So what we're looking at is gap between filled and empty levels and maximum atomic spin moment for 9 point defects in crystals that contain gallium, all calculated with LAK in VASP 6.6.1. Just so it's clear, the relaxation of the structures was done earlier, with PBE.

```
crystal     crystal structure                                      defect  gap between filled and empty levels (eV)  max. spin moment of an atom (μB)
GaF3                     R-3c                  Fe-doped, cell of 32 atoms                                      3.38                               4.3
GaBO3                    R-3c                 B vacancy, cell of 39 atoms                                      0.28                               0.8
CaGa4O7                  C2/c  Ga vacancy (site 1 of 2), cell of 23 atoms                                      0.75                               0.7
AlGaO3                   C2/m                                     16.7% N                                      0.00                               0.5
GaInS3                     Cm                                      25% Cd                                      0.70                               0.4
BaLaGaO4           P2_12_12_1                  Cd-doped, cell of 28 atoms                                      0.33                               0.3
Al2GaN3                Cmc2_1                  Hg-doped, cell of 24 atoms                                      0.00                               0.2
Al2Ga3InP6               P3m1   P vacancy (site 3 of 6), cell of 35 atoms                                      0.00                               0.2
Al4GaInN6                P3m1   N vacancy (site 1 of 6), cell of 35 atoms                                      0.00                               0.1
```

For the gap between filled and empty levels, the 4 crystals that contain aluminium give a mean of 0.00 eV, and all the others a mean of 1.09 eV. There's a tendency here. Where the maximum atomic spin moment is larger, the gap between filled and empty levels is usually larger as well. Not every crystal fits, though. The B vacancy in GaBO3 has a maximum atomic spin moment of 0.8 μB against 0.4 μB for GaInS3 with 25% Cd, but its gap between filled and empty levels, at 0.28 eV, is smaller than the 0.70 eV of GaInS3 with 25% Cd.